Using PBE in SIESTA, the density, mean nearest-neighbour distance and minimum direct gap were calculated for 7 crystals of space group Pmc2_1, and the results are tabulated below.

| crystal | density (g/cm³) | mean nearest-neighbour distance (Å) | minimum direct gap (eV) |
|---|---|---|---|
| Cd2TeSe | 5.407 | 2.739 | 0.5 |
| ZnCdSe2 | 5.296 | 2.527 | 1.0 |
| ZnCdTe2 | 5.556 | 2.715 | 1.0 |
| Cd2AgBiO4 | 7.454 | 2.203 | 1.2 |
| CdZnS2 | 4.414 | 2.403 | 1.6 |
| WSnO5 | 5.467 | 1.891 | 2.1 |
| ZrSiO4 | 2.894 | 1.770 | 4.7 |

ZrSiO4 has the largest minimum direct gap (4.7 eV), while Cd2TeSe has the smallest minimum direct gap (0.5 eV). Where the mean nearest-neighbour distance is larger, the minimum direct gap is mostly smaller. CdZnS2 and Cd2AgBiO4 run against this: CdZnS2 has the larger mean nearest-neighbour distance (2.403 Å against 2.203 Å), yet its minimum direct gap is larger, 1.6 eV against 1.2 eV. The mean minimum direct gap is 2.7 eV over the 3 crystals that contain oxygen and 1.0 eV over the remainder.

Slightly too large volumes, and hence slightly too low densities, are typical of PBE.